# Computed elastic constant C13, mean nearest-neighbour distance, elastic constant C44 and Poisson's ratio of selected crystals that contain nitrogen

The table lists the elastic constant C13, mean nearest-neighbour distance, elastic constant C44 and Poisson's ratio of 10 crystals that contain nitrogen, calculated with PET-MAD-S 1.6 in UPET 0.3.1.

```
crystal           C13 (GPa)  mean nearest-neighbour distance (Å)  C44 (GPa)  Poisson's ratio
Sn3N4 (P6_3/m)        71.48                                 2.03         31            0.371
MgSnN2 (P3m1)         70.77                                 2.05         56            0.282
Nb3N2 (R-3m)         205.63                                 2.19         74            0.373
Ga5AsN4 (I-4m2)      116.38                                 2.00         79            0.304
Nb2Mo3N5 (P-6m2)     137.69                                 2.20        113            0.272
Hf2NbC2N (I4mm)       77.16                                 2.25        126            0.219
ZrHfN2 (P-6m2)       101.02                                 2.27        148            0.194
Zr2HfN3 (P-3m1)      147.80                                 2.27        170            0.243
Hf2VN3 (P-3m1)       168.02                                 2.18        182            0.261
Ti3CN2 (P-3m1)       155.94                                 2.12        189            0.230
```

In most cases the Poisson's ratio is lower where the elastic constant C44 is higher. Compared with Hf2NbC2N, Hf2VN3 has a higher elastic constant C44 (182 GPa against 126 GPa), while its Poisson's ratio is higher (0.261 against 0.219). The 4 crystals that contain hafnium have a mean Poisson's ratio of 0.229, against 0.305 for the remainder. The highest Poisson's ratio is found for Nb3N2, the lowest Poisson's ratio for ZrHfN2.